### Point defects in crystals that contain oxygen: change in volume per atom, maximum gap near the Fermi level and distance to the site's neighbours

This entry collects 12 point defects in crystals that contain oxygen. For each one I list the change in volume per atom, maximum gap near the Fermi level and distance to the site's neighbours, calculated in the unnamed code at the r2SCAN+SOC level.

| crystal | crystal structure | defect | change in volume (%) | max. gap near the Fermi level (eV) | mean distance to neighbours (Å) |
|---|---|---|---|---|---|
| ZnSnO3 | R-3 | 7.14% Ta | 0.57 | 2.25 | 2.01 |
| ZnGeO3 | R3c | In-doped, cell of 40 atoms | 3.55 | 2.40 | 2.12 |
| Al2O3 | R-3c | 16.7% Br | 32.83 | 3.01 | 2.69 |
| GaCuO2 | Pna2_1 | 25% Al | −1.65 | 0.39 | 1.77 |
| AlGa3O6 | R3 | Zr-doped, cell of 40 atoms | 4.74 | 3.86 | 2.09 |
| BaY2O4 | spinel | Rb-doped, cell of 56 atoms | 0.33 | 3.92 | 2.61 |
| WMoO6 | P4cc | V-doped, cell of 32 atoms | 2.00 | 0.63 | 1.82 |
| MgBi2O6 | P4_2/mnm | Hf-doped, cell of 36 atoms | −0.22 | 0.50 | 2.08 |
| CaGe2O5 | P-1 | 5% Se | 5.00 | 2.80 | 2.35 |
| LuVO4 | I4_1/a | 6.25% Se | 6.64 | 1.32 | 2.25 |
| SnO2 | Pa-3 | Te-doped, cell of 24 atoms | 2.37 | 1.90 | 2.17 |
| Ta2O5 | Cmmm | 8.33% Bi | 1.22 | 2.16 | 2.07 |

Rb-doped BaY2O4 has the largest maximum gap near the Fermi level in the table (3.92 eV), and GaCuO2 with 25% Al has the smallest maximum gap near the Fermi level (0.39 eV). I see a tendency for the distance to the site's neighbours to be larger where the maximum gap near the Fermi level is larger. ZnSnO3 with 7.14% Ta and LuVO4 with 6.25% Se do not fit the trend: maximum gap near the Fermi level 2.25 eV against 1.32 eV, yet distance to the site's neighbours 2.01 Å against 2.25 Å, so the distance to the site's neighbours of ZnSnO3 with 7.14% Ta is smaller. Zr-doped AlGa3O6 and CaGe2O5 with 5% Se likewise do not fit. I get a larger maximum gap near the Fermi level for Zr-doped AlGa3O6 (3.86 eV) than for CaGe2O5 with 5% Se (2.80 eV), and still the distance to the site's neighbours of Zr-doped AlGa3O6 (2.09 Å) is smaller than that of CaGe2O5 with 5% Se (2.35 Å). Zr-doped AlGa3O6 and Rb-doped BaY2O4 have nearly the same maximum gap near the Fermi level (3.86 eV and 3.92 eV), but clearly different distances to the site's neighbours (2.09 Å and 2.61 Å).